Listed here are 15 point defects in crystals that contain oxygen with their maximum atomic spin moment and maximum gap near the Fermi level, as calculated with HSEsol in the unnamed plane-wave code. Before these calculations I relaxed the crystal structures with a different method, r2SCAN.

```
crystal,crystal structure,defect,max. spin moment of an atom (μB),max. gap near the Fermi level (eV)
YScSi2O7,C2,"Li interstitial, cell of 34 atoms",0.4,6.188
Sc2AlGaO6,R3,"Si-doped, cell of 40 atoms",0.1,5.678
Na2CO3,C2/m,25% B,0.3,4.250
K2CO3,C2/c,12.5% B,0.2,4.094
NaTi2BiO6,R3,"Sb-doped, cell of 40 atoms",0.2,3.315
TiO2,P4_2/mnm,"H-doped, cell of 24 atoms",0.3,2.613
BaCaW2O8,I-4,"In-doped, cell of 48 atoms",0.3,2.382
TaNbO5,Pm,"N-doped, cell of 28 atoms",0.6,2.163
VSeO4,P2_1/c,"O vacancy (next to 1 Se and 2 V), cell of 47 atoms",0.7,1.964
MnHO2,P2_1/c,"N-doped, cell of 32 atoms",3.3,1.943
ZrO2,I4_1/amd,"P-doped, cell of 30 atoms",0.4,1.863
Ti2SiGeO8,Immm,"Ti vacancy, cell of 35 atoms",0.7,1.701
Li2TaNbO6,R3,"Nb vacancy, cell of 39 atoms",1.0,1.622
SrSnO3,Imma,4.17% P,0.5,1.378
CrReO4,P-43m,12.5% N,3.3,0.557
```

With maximum gaps near the Fermi level of 1.964 eV and 1.943 eV, the O vacancy in VSeO4 and N-doped MnHO2 are almost alike in this respect. Their maximum atomic spin moments, 0.7 μB and 3.3 μB, are not. Where one crystal has a larger maximum gap near the Fermi level than another, its maximum atomic spin moment is usually smaller. Compare the Li interstitial in YScSi2O7 and Sb-doped NaTi2BiO6. Although the maximum gap near the Fermi level of the Li interstitial in YScSi2O7 (6.188 eV) is larger than that of Sb-doped NaTi2BiO6 (3.315 eV), the maximum atomic spin moment of the Li interstitial in YScSi2O7 (0.4 μB) is larger than that of Sb-doped NaTi2BiO6 (0.2 μB).